Point defects in crystals that contain platinum: calculated distance to the site's neighbours, maximum atomic spin moment, change in volume per atom and density of states near the Fermi level

For 10 point defects in crystals that contain platinum I calculated the distance to the site's neighbours, maximum atomic spin moment, change in volume per atom and density of states near the Fermi level with r2SCAN, using the unnamed code. The results are in the table.

| crystal | crystal structure | defect | mean distance to neighbours (Å) | max. spin moment of an atom (μB) | change in volume (%) | DOS within 0.4 eV of the Fermi level (states/eV per atom) |
|---|---|---|---|---|---|---|
| PtRh | R-3m | 25% Ni | 2.7073 | 1.143 | −3.360 | 1.286 |
| VPt3 | I4/mmm | 6.67% Au | 2.7866 | 1.414 | 0.834 | 0.792 |
| NiPt3 | Cu3Au type | Ru-doped, cell of 32 atoms | 2.7374 | 1.650 | 0.662 | 1.140 |
| Al2Pt | antifluorite | Fe-doped, cell of 48 atoms | 2.5065 | 2.092 | −0.343 | 0.388 |
| TiPt3 | Cu3Au type | Mn-doped, cell of 32 atoms | 2.7535 | 3.633 | −0.260 | 0.568 |
| MnNi4Pd2Pt | P4mm | Ir-doped, cell of 32 atoms | 2.6174 | 3.835 | −0.193 | 0.906 |
| In2Pt | antifluorite | Mn-doped, cell of 24 atoms | 2.7983 | 3.847 | 0.734 | 0.389 |
| AlPt | P2_13 | 6.25% Mn | 2.7002 | 3.919 | 0.530 | 0.164 |
| MnPt3 | Cu3Au type | Sb-doped, cell of 32 atoms | 2.8065 | 4.163 | 1.362 | 0.566 |
| MnPt7 | Fm-3m | Fe-doped, cell of 32 atoms | 2.7582 | 4.292 | −0.258 | 1.019 |

The smallest distance to the site's neighbours belonged to Fe-doped Al2Pt (2.5065 Å) and the largest distance to the site's neighbours to Sb-doped MnPt3 (2.8065 Å). Crystals with a larger change in volume per atom mostly had a larger distance to the site's neighbours as well. AlPt with 6.25% Mn and Mn-doped TiPt3 did not fit this. The change in volume per atom of AlPt with 6.25% Mn was larger (0.530 % against −0.260 %), but its distance to the site's neighbours was smaller, 2.7002 Å against 2.7535 Å. I found a further exception in Ru-doped NiPt3 compared with Fe-doped MnPt7. The change in volume per atom of Ru-doped NiPt3 was larger (0.662 % vs. −0.258 %), but the distance to the site's neighbours of Ru-doped NiPt3 was smaller (2.7374 Å vs. 2.7582 Å).